This table records the volume per atom and formation energy calculated for 12 crystals that contain silicon. ABINIT 10.8.3 was used with PBEsol throughout.

| crystal | structure | volume per atom (Å³) | formation energy (eV/atom) |
|---|---|---|---|
| TiSiO4 | Cmmm | 9.069 | −2.916 |
| ZrSiO4 | Cmmm | 10.252 | −2.939 |
| Ru4Si3Sn | R3 | 14.000 | −0.459 |
| HfSiO4 | Cmmm | 10.070 | −3.021 |
| YPd2Si2 | I4/mmm | 16.634 | −1.012 |
| HfSiGeSnO8 | I-4m2 | 11.103 | −2.419 |
| Si5C3 | P-4m2 | 12.106 | 0.027 |
| TiSiC2 | R3m | 11.603 | −0.077 |
| HfSiC2 | R3m | 12.972 | −0.015 |
| Sr3SiS | Imma | 32.916 | −0.989 |
| SiGe2SnO8 | P-1 | 9.647 | −1.934 |
| NaSi2N3 | Cmc2_1 | 10.604 | −1.181 |

The volume per atom tended to follow the formation energy. Crystals whose formation energy was higher generally showed a larger volume per atom. The tendency did not hold for Si5C3 and Sr3SiS. Si5C3 had a formation energy of 0.027 eV/atom and a volume per atom of 12.106 Å³, while Sr3SiS had −0.989 eV/atom and 32.916 Å³, so the higher formation energy came with the smaller volume per atom. The series TiSiO4 −2.916 eV/atom, ZrSiO4 −2.939 eV/atom, HfSiO4 −3.021 eV/atom differed in one element only, taken from successive rows of one group. Each step down gave a lower formation energy. Of the crystals in the table, Si5C3 had the highest formation energy, at 0.027 eV/atom, and HfSiO4 the lowest, at −3.021 eV/atom.